# Results for point defects in crystals that contain nickel: maximum atomic spin moment and defect formation energy

The table below lists the maximum atomic spin moment and defect formation energy of 15 point defects in crystals that contain nickel, calculated with PBE in Quantum ESPRESSO.

\begin{tabular}{lrrrr}
\hline
crystal & crystal structure & defect & max. spin moment of an atom (μB) & defect formation energy (eV) \\
\hline
Li2NiW2O8 & P-1 & W vacancy, cell of 25 atoms & 0.77 & 13.2 \\
ZrNi5 & F-43m & Ni-on-Zr antisite, cell of 24 atoms & 0.28 & 4.0 \\
RbNiCl3 & P6\_3/mmc & Rb vacancy, cell of 29 atoms & 1.35 & 4.0 \\
Ni6SiGe & P4/mmm & Si vacancy, cell of 31 atoms & 0.24 & 3.6 \\
MgNiO2 & R-3m & Ni vacancy, cell of 27 atoms & 1.29 & 1.4 \\
FeNiN & P4/mmm & Ni vacancy, cell of 23 atoms & 2.19 & 0.9 \\
Ni3Sn & P6\_3/mmc & Ni-on-Sn antisite, cell of 24 atoms & 0.67 & 0.7 \\
MnNi3 & Cu3Au type & N interstitial, cell of 33 atoms & 3.26 & 0.6 \\
Ni3SO6 & R3 & Ni vacancy (site 2 of 3), cell of 39 atoms & 1.40 & 0.4 \\
MnCoNiSn & F-43m & Ni-on-Mn antisite, cell of 32 atoms & 3.43 & 0.3 \\
VNi3 & I4/mmm & Ni-on-V antisite, cell of 36 atoms & 0.34 & 0.2 \\
Sr2NiTeO6 & I4/m & H interstitial, cell of 31 atoms & 1.43 & 0.1 \\
Ni2Cu & CdI2 type & Ni-on-Cu antisite, cell of 27 atoms & 0.60 & 0.1 \\
InNi3 & Cu3Au type & N interstitial, cell of 33 atoms & 0.00 & -0.9 \\
Ti2MnNiO6 & R3 & Mn-on-Ni antisite, cell of 40 atoms & 3.87 & -1.8 \\
\hline
\end{tabular}

The highest defect formation energy in the table belongs to the W vacancy in Li2NiW2O8, at 13.2 eV, and the lowest to the Mn-on-Ni antisite in Ti2MnNiO6, at -1.8 eV. The maximum atomic spin moment does not appear to follow the defect formation energy in any consistent way here.

Only neutral defects are considered, and atoms added or removed are exchanged with the pure elements.